Let's start with the table. It holds the mean nearest-neighbour distance and lattice parameter c of 6 crystals of space group I4/mcm that contain lead, all computed with PBEsol in the unnamed code.

| crystal | mean nearest-neighbour distance (Å) | c (Å) |
|---|---|---|
| HfPbO3 | 2.19 | 8.307 |
| RuPbO3 | 2.09 | 7.953 |
| PbTiO3 | 2.10 | 7.858 |
| PbSe2 | 2.64 | 7.713 |
| PbS2 | 2.40 | 7.462 |
| CoPb2 | 2.81 | 5.624 |

In general, a larger lattice parameter c comes with a smaller mean nearest-neighbour distance in this table, with some exceptions. HfPbO3 and RuPbO3 go against the trend. HfPbO3 has the larger lattice parameter c of the two (8.307 Å versus 7.953 Å), but its mean nearest-neighbour distance of 2.19 Å is larger than the 2.09 Å we get for RuPbO3. If you scan the mean nearest-neighbour distance column, the top value belongs to CoPb2 with 2.81 Å and the bottom value to RuPbO3 with 2.09 Å.